Listed are 9 point defects in crystals that contain selenium with their outward shift of the neighbours and defect formation energy, as calculated by MACE-MPA-0+D3(BJ) in MACE.

| crystal | crystal structure | defect | mean outward shift of neighbours (Å) | defect formation energy (eV) |
|---|---|---|---|---|
| Al2SeS | R3m | Al-on-S antisite, cell of 28 atoms | 0.366 | 3.73 |
| WSe2 | P6_3/mmc | Se-on-W antisite, +1% biaxial strain in the (0001) plane, cell of 24 atoms | 0.118 | 1.61 |
| MoSe2 | – | Se-on-Mo antisite, sheet, cell of 36 atoms | 0.091 | 2.32 |
| WSeS | – | S-on-W antisite, sheet, cell of 36 atoms | 0.042 | 3.84 |
| Zn2CdHg3Se3S3 | P31m | Hg-on-Se antisite, cell of 36 atoms | 0.030 | 2.44 |
| Sb2Se3 | Pnma | Sb vacancy (5-fold site), cell of 39 atoms | −0.066 | 1.76 |
| WMoSe2S2 | Pm | Mo vacancy (site 2 of 2), cell of 23 atoms | −0.130 | 4.39 |
| Ga4Se3S | P3m1 | Se vacancy (site 1 of 3), cell of 31 atoms | −0.190 | 2.88 |
| Ga4TeSeS2 | – | Ga vacancy (next to 1 Ga, 2 S and 1 Te), sheet, cell of 31 atoms | −0.296 | 1.84 |

No consistent tendency linking the defect formation energy to the outward shift of the neighbours is observed in the table. A mean defect formation energy of 3.19 eV is obtained for the 6 crystals that contain sulfur, compared with 1.90 eV for the rest. The highest defect formation energy in the table is found for the Mo vacancy in WMoSe2S2 (4.39 eV), the lowest for the Se-on-W antisite in WSe2 (1.61 eV). The defects considered are neutral, and the energies refer to atoms exchanged with the pure elements.